Calculations with rSCAN in VASP supply the maximum atomic spin moments of 14 crystals that contain iron, and these values make up the table below. The structures on which these results rest had been relaxed with PBEsol beforehand. The mean atomic mass is given for reference. It is determined by the formula rather than by the calculations.

```
crystal             mean atomic mass (u)  max. spin moment of an atom (μB)
CaFeF4 (I4/mcm)                     28.7                             3.706
VFeNi3Pd3 (P-4m2)                   75.3                             3.351
MnFe4Pd2Pt (Pmmm)                   85.8                             3.541
Fe2W (P6_3/mmc)                     98.5                             2.391
Na2FeSnS4 (I-42m)                   43.6                             3.357
FeAs (Pnma)                         65.4                             1.662
MnFe4W (P6_3mc)                     77.0                             3.395
ScAl2FeO6 (P-3m1)                   25.1                             4.169
FeCuF4 (Cmmm)                       32.6                             4.002
ZnFe4GeO8 (F-43m)                   35.0                             3.902
NaFeO2 (C2/m)                       27.7                             4.055
LiFeAsO4 (Pnma)                     28.8                             3.659
MnFe2Ni2 (I4mm)                     56.8                             3.127
Fe3Ni (Cu3Au type)                  56.6                             2.737
```

In most cases, the crystals whose maximum atomic spin moment is larger are those whose mean atomic mass is lower. The tendency does not hold in every case. Compare MnFe4Pd2Pt and Fe3Ni: the former has the larger maximum atomic spin moment (3.541 μB against 2.737 μB), but its mean atomic mass is higher (85.8 u against 56.6 u). The maximum atomic spin moment ranges from 1.662 μB for FeAs to 4.169 μB for ScAl2FeO6.